Here is a table of 19 films with (010) faces with their surface energy and mean nearest-neighbour distance, all calculated with MACE-MPA-0 in MACE 0.3.16.

| crystal | crystal structure | film | surface energy (J/m²) | mean nearest-neighbour distance (Å) |
|---|---|---|---|---|
| MgHgS2(010) | Cm | 6.2 Å | 0.372 | 2.456 |
| Na2SO4(010) | Fddd | 12.2 Å | 0.470 | 1.738 |
| Y2O3(010) | Pccn | 12.1 Å | 0.510 | 2.158 |
| Al2GaSb3(010) | Imm2 | 19.6 Å | 0.529 | 2.670 |
| Ga3InP4(010) | Cm | 3.9 Å | 0.578 | 2.339 |
| CuAuSn2(010) | Imm2 | 5.3 Å | 0.747 | 2.678 |
| TiO2(010) | Pbcn | 11.0 Å | 0.750 | 1.856 |
| Cd2SnO4(010) | Pbam | 5.1 Å | 0.820 | 2.117 |
| GeSnO4(010) | Cmmm | 13.3 Å | 1.016 | 1.957 |
| WP2(010) | Cmc2_1 | 5.6 Å | 1.120 | 2.301 |
| AlInO3(010) | Cc | 9.1 Å | 1.183 | 1.815 |
| HfSiO4(010) | Cmmm | 9.8 Å | 1.328 | 1.859 |
| ZrHfO4(010) | Pmmn | 8.9 Å | 1.337 | 2.078 |
| ZrTiN2(010) | Pmmn | 4.5 Å | 1.398 | 2.172 |
| HfO2(010) | Pca2_1 | 15.2 Å | 1.639 | 2.075 |
| NiPdSi2(010) | Pmc2_1 | 17.5 Å | 1.663 | 2.348 |
| Ta2VCN2(010) | Amm2 | 17.8 Å | 2.693 | 1.988 |
| TaW(010) | Cmmm | 9.3 Å | 2.772 | 2.761 |
| WMo(010) | Cmmm | 11.1 Å | 3.041 | 2.714 |

TaW(010) has the largest mean nearest-neighbour distance, at 2.761 Å, while Na2SO4(010) has the smallest, at 1.738 Å. The surface energy does not say much about the mean nearest-neighbour distance here. The two do not follow any clear pattern. CuAuSn2(010) and TiO2(010) almost match in surface energy (0.747 J/m², 0.750 J/m²), and still the mean nearest-neighbour distance separates them clearly (2.678 Å, 1.856 Å).